# Defect formation energy, outward shift of the neighbours and maximum shift of a host atom for point defects in crystals that contain carbon

Each of the 15 point defects in crystals that contain carbon below appears with its defect formation energy, outward shift of the neighbours and maximum shift of a host atom, computed with r2SCAN in the unnamed plane-wave code.

```
crystal    crystal structure                                                                               defect  defect formation energy (eV)  mean outward shift of neighbours (Å)  max. shift of a host atom (Å)
VSiC2                   P3m1                                     Si-on-C antisite (next to 4 V), cell of 32 atoms                         2.834                                 0.334                           0.70
Nb2Si3C5                Imm2                                           Si vacancy (site 2 of 2), cell of 29 atoms                         1.425                                 0.310                           0.32
TaSi4C5                  R3m                                     Si-on-C antisite (site 5 of 5), cell of 40 atoms                         3.874                                 0.270                           0.58
Ti3WC2                  Ima2                                   C vacancy (next to 4 Ti and 2 W), cell of 23 atoms                         2.486                                 0.000                           0.09
SnC                   P6_3mc                                     Sn-on-C antisite (site 1 of 3), cell of 48 atoms                         4.978                                 0.333                           0.52
HfNbCN                   R3m                                                  Hf-on-Nb antisite, cell of 28 atoms                        -1.302                                -0.002                           0.06
ScGa3C3             P6_3/mmc                                                  Ga-on-Sc antisite, cell of 56 atoms                         4.701                                -0.018                           0.03
TaNb3C3                  R3m  C vacancy (site 1 of 3), +1.5% biaxial strain in the (0001) plane, cell of 27 atoms                         2.031                                 0.039                           0.08
Ta2WMoC4                Amm2                             C vacancy (next to 1 Mo, 3 Ta and 2 W), cell of 23 atoms                         1.429                                 0.037                           0.05
Si9C                     R3m                                           Si vacancy (site 8 of 9), cell of 39 atoms                         3.409                                -0.094                           0.24
HfNbW2C3                 R3m                                                         Nb vacancy, cell of 27 atoms                         4.779                                 0.045                           0.31
Ti4Al2WC3                R3m                                                   Al-on-W antisite, cell of 40 atoms                         1.028                                -0.005                           0.04
V3Al2WC2                P3m1                                                          W vacancy, cell of 31 atoms                         1.816                                -0.067                           0.08
Nb2WSi3C6               P3m1                                                   Nb-on-W antisite, cell of 48 atoms                        -1.196                                 0.069                           0.08
Ta2W2CN3                Cmm2                                                   W-on-Ta antisite, cell of 32 atoms                         2.004                                -0.014                           0.02
```

Among these crystals, the largest maximum shift of a host atom belongs to the Si-on-C antisite in VSiC2, at 0.70 Å, and the smallest to the W-on-Ta antisite in Ta2W2CN3, at 0.02 Å. In general, a larger outward shift of the neighbours goes with a larger maximum shift of a host atom in this table, though not in every case. This does not hold for the C vacancy in Ta2WMoC4 and the Si vacancy in Si9C. The outward shift of the neighbours of the C vacancy in Ta2WMoC4 is larger (0.037 Å against -0.094 Å), while its maximum shift of a host atom is smaller (0.05 Å against 0.24 Å). The Al-on-W antisite in Ti4Al2WC3 and the W vacancy in V3Al2WC2 also depart from the tendency. The outward shift of the neighbours of the Al-on-W antisite in Ti4Al2WC3 is larger (-0.005 Å versus -0.067 Å), but its maximum shift of a host atom of 0.04 Å is smaller than the 0.08 Å of the W vacancy in V3Al2WC2. Taking only the 5 crystals that contain silicon, the mean maximum shift of a host atom comes to 0.38 Å. The remaining crystals give 0.13 Å. For these neutral defects, the energies assume that atoms are exchanged with the pure elements.